A table of bulk modulus, Debye temperature, shear modulus and mean nearest-neighbour distance for crystals of three elements

I calculated the bulk modulus, Debye temperature, shear modulus and mean nearest-neighbour distance of 6 crystals of three elements with RPBE. The program used was SIESTA. The results are collected in the table.

\begin{tabular}{lrrrrr}
\hline
crystal & structure & bulk modulus (GPa) & elastic Debye temperature (K) & shear modulus (GPa) & mean nearest-neighbour distance (Å) \\
\hline
HfNbC2 & P4/mmm & 261.9 & 623 & 192 & 2.290 \\
Hf2SN2 & P6\_3/mmc & 165.2 & 369 & 69 & 2.274 \\
SrTiO3 & cubic perovskite & 150.8 & 653 & 103 & 2.147 \\
Zn2SeS & P-4m2 & 58.7 & 275 & 24 & 2.432 \\
In2AsP & P-4m2 & 49.8 & 255 & 27 & 2.655 \\
PdPtCl8 & Imm2 & 21.9 & 166 & 8 & 2.343 \\
\hline
\end{tabular}

The largest mean nearest-neighbour distance in the table belongs to In2AsP (2.655 Å). The smallest mean nearest-neighbour distance belongs to SrTiO3 (2.147 Å). In most cases, a higher Debye temperature goes with a smaller mean nearest-neighbour distance. Comparing HfNbC2 and Hf2SN2 shows an exception. The Debye temperature is higher for HfNbC2 (623 K) than for Hf2SN2 (369 K). The mean nearest-neighbour distance, however, is larger for HfNbC2 (2.290 Å) than for Hf2SN2 (2.274 Å).